Tin-doped crystals: calculated maximum gap near the Fermi level and change in volume per atom

Calculated maximum gap near the Fermi level and change in volume per atom of 9 tin-doped crystals are collected in the table. All values were obtained with PBEsol in VASP.

```
crystal     crystal structure                                                                defect  max. gap near the Fermi level (eV)  change in volume (%)
Si                    diamond                                            Sn-doped, cell of 54 atoms                               0.423                  1.09
Al4Ga2As5P                 Cm                                            Sn-doped, cell of 36 atoms                               0.510                  1.44
Ga2InP3                  P3m1                                            Sn-doped, cell of 24 atoms                               0.582                  2.83
AlInAsP                   R3m  Sn-doped, −1.5% biaxial strain in the (0001) plane, cell of 28 atoms                               0.595                  0.60
Ba2TaAlO6              P4/mmm                                            Sn-doped, cell of 40 atoms                               1.321                  1.77
MgZnAl4O8               F-43m                                            Sn-doped, cell of 28 atoms                               2.996                  5.41
SrAs2O6                 P-31m                                            Sn-doped, cell of 27 atoms                               3.276                  3.17
AlN                 rock salt                                            Sn-doped, cell of 54 atoms                               3.551                  3.11
SiO2                   P6_322                                            Sn-doped, cell of 36 atoms                               3.975                  3.03
```

Where the change in volume per atom is larger, the maximum gap near the Fermi level is usually larger too. Sn-doped MgZnAl4O8 departs from this trend. Its change in volume per atom is larger than that of Sn-doped SiO2 (5.41 % against 3.03 %), yet its maximum gap near the Fermi level is smaller (2.996 eV against 3.975 eV).